Crystals that contain arsenic compared by Fermi velocity, volume per atom and phonon-limited resistivity at 300 K

For 9 crystals that contain arsenic, the Fermi velocity, volume per atom and phonon-limited resistivity at 300 K below were computed with r2SCAN using the unnamed code.

```
crystal  structure  mean Fermi velocity (×10⁵ m/s)  volume per atom (Å³)  resistivity from phonons at 300 K (μΩ cm)
SnAs          I4mm                           14.00                  24.9                                       10.1
Sc2AsSe       R-3m                            5.64                  20.5                                       19.2
Sc2AsS        R-3m                            6.31                  19.1                                       18.5
ZrHfAsC       P3m1                            3.27                  16.2                                      110.5
Sc2AsO        R-3m                            4.55                  15.4                                       91.0
VAs      NiAs type                            2.06                  15.1                                       38.7
TaMoAsC       P3m1                            3.02                  13.6                                       75.8
Mo2BAs       P-6m2                            4.38                  13.5                                       26.3
Mo2AsN       P-6m2                            4.55                  12.9                                       30.6
```

The phonon-limited resistivity at 300 K ranges from 10.1 μΩ cm for SnAs to 110.5 μΩ cm for ZrHfAsC. The Fermi velocity mostly falls as the phonon-limited resistivity at 300 K rises: a higher phonon-limited resistivity at 300 K tends to come with a lower Fermi velocity. The trend fails for ZrHfAsC against VAs. With the higher phonon-limited resistivity at 300 K (110.5 μΩ cm against 38.7 μΩ cm), ZrHfAsC has the higher Fermi velocity (3.27 ×10⁵ m/s against 2.06 ×10⁵ m/s). In the series Sc2AsO 91.0 μΩ cm, Sc2AsS 18.5 μΩ cm, Sc2AsSe 19.2 μΩ cm, one element moves down its group, but the phonon-limited resistivity at 300 K does not change in one direction.